In this section we look at 20 crystals that contain titanium, whose volume per atom, density of states near the Fermi level and density were calculated with r2SCAN in the unnamed code and are given in the table below.

```
crystal	structure	volume per atom (Å³)	DOS within 0.2 eV of the Fermi level (states/eV per atom)	density (g/cm³)
YTiSn	P4/nmm	24.11	0.96	5.9
YTiGe	P4/nmm	21.00	0.92	5.5
TiTaV2Ge2	P4mm	15.05	0.39	8.8
ZrHf2TiN4	P4mm	11.29	0.36	10.2
TiTaSi2	R-3m	16.63	0.56	7.1
TiAl	R-3m	16.61	1.04	3.7
TiRu2MoN4	P3m1	10.09	0.67	8.3
Ti2NbRu4W	Pmmm	14.79	0.78	10.9
TiNi2PtSi4	Pm	13.93	0.53	7.0
ZrTiN	Pmn2_1	14.21	0.45	6.0
Zr3TiN4	Pm-3m	11.52	0.39	6.8
Ti4NiRh5	P4/mmm	14.25	0.85	8.9
HfTiNbN3	I4mm	10.77	0.32	9.3
HfTi3CN3	P4mm	10.29	0.35	7.6
Ti3VSi4	Pmmm	13.99	0.58	4.6
TiTaMo2	P2/m	16.29	1.07	10.7
Ba2TiMoO6	Fm-3m	12.96	0.35	6.6
TiB	Pnma	10.59	0.46	4.6
HfTiCN	P4mm	11.06	0.24	9.5
TiSi	NiAs type	14.84	0.54	4.2
```

The volume per atom does not appear to follow the density in any clear way across this table. Density follows directly from two quantities, the mean atomic mass and the volume per atom: it is the first divided by the second. Taking the mass in u and the volume in Å³, we multiply by 1.6605 to obtain g/cm³. The crystals YTiSn and ZrTiN have nearly the same density, 5.9 g/cm³ and 6.0 g/cm³, yet their volume per atom differs clearly, at 24.11 Å³ for YTiSn and 14.21 Å³ for ZrTiN.